# Comparison of electron affinity, band gap and ionisation energy across sheets that contain tellurium

Calculations with revPBE in VASP 6.6.1 were carried out for 6 sheets that contain tellurium, and the resulting electron affinity, band gap and ionisation energy are tabulated below. The geometries were taken from an earlier relaxation carried out with PBE.

```
crystal    electron affinity (eV)  band gap (eV)  ionisation energy (eV)
GaTe                         3.50            1.5                    4.99
Ga2TeSe                      3.73            1.5                    5.21
Ge4TeSe3                     3.25            1.1                    4.32
Ge2TeSe                      3.24            1.0                    4.24
Ge8Te5Se3                    3.25            1.0                    4.21
GeTe                         3.27            0.8                    4.11
```

Of the crystals listed, Ga2TeSe has the highest ionisation energy (5.21 eV), while GeTe has the lowest ionisation energy (4.11 eV). A tendency can be seen in the table: where the ionisation energy is higher, the band gap is usually larger too.